# Table of minimum direct gaps for crystals that contain calcium

For 8 crystals that contain calcium, minimum direct gaps were calculated with HSE06@PBE using GPAW 26.7.0. The results are listed below. All structures had been relaxed with PBEsol before these calculations. Mean atomic mass comes directly from the chemical formula, not from the calculations.

```
crystal	structure	minimum direct gap (eV)	mean atomic mass (u)
Sr2Ca2Sb2O	Imm2	1.762	73.6
RbCaInP2	P-4m2	1.651	60.5
Ca2SbCl	P3m1	1.919	59.3
BaCaHfSnO6	F-43m	5.658	57.1
Ba2CaMoO6	Fm-3m	4.009	50.7
Ca2As2O7	C2/m	5.418	31.1
CaO	rock salt	6.020	28.0
Ca2HN	R-3m	3.210	23.8
```

Mean atomic mass and minimum direct gap tend to move in opposite directions: where mean atomic mass is higher, minimum direct gap is usually smaller. An exception: BaCaHfSnO6 has a mean atomic mass of 57.1 u against 23.8 u for Ca2HN, so the higher value, but a minimum direct gap of 5.658 eV against 3.210 eV, which is larger. Mean minimum direct gap is 4.573 eV for the 5 crystals that contain oxygen and 2.260 eV for the rest. CaO has the largest minimum direct gap, 6.020 eV, and RbCaInP2 the smallest, 1.651 eV.